Band gap, electron affinity and ionisation energy computed for films with (110) faces

The table lists the band gap, electron affinity and ionisation energy of 6 films with (110) faces, as calculated with PBEsol in Quantum ESPRESSO.

| crystal | crystal structure | film | band gap (eV) | electron affinity (eV) | ionisation energy (eV) |
|---|---|---|---|---|---|
| C(110) | diamond | 6.3 Å, H-capped | 2.3 | 1.0 | 3.321 |
| SnC(110) | zinc blende | 3.6 Å, H-capped | 2.9 | 2.1 | 4.998 |
| Ge(110) | diamond | 4.0 Å, H-capped | 1.8 | 3.1 | 4.890 |
| PbSe(110) | – | 9 Å, Pb at the surface | 1.0 | 3.7 | 4.759 |
| GaSb(110) | – | 9 Å, Sb at the surface | 0.5 | 4.0 | 4.543 |
| GaN(110) | – | 11 Å, Ga at the surface | 1.6 | 4.3 | 5.824 |

Among the crystals listed, the band gap is largest for SnC(110) at 2.9 eV and smallest for GaSb(110) at 0.5 eV. Crystals with a larger electron affinity tend to have a smaller band gap. This does not hold for SnC(110) and C(110). The electron affinity of SnC(110) is larger, 2.1 eV against 1.0 eV, while its band gap is larger, 2.9 eV against 2.3 eV.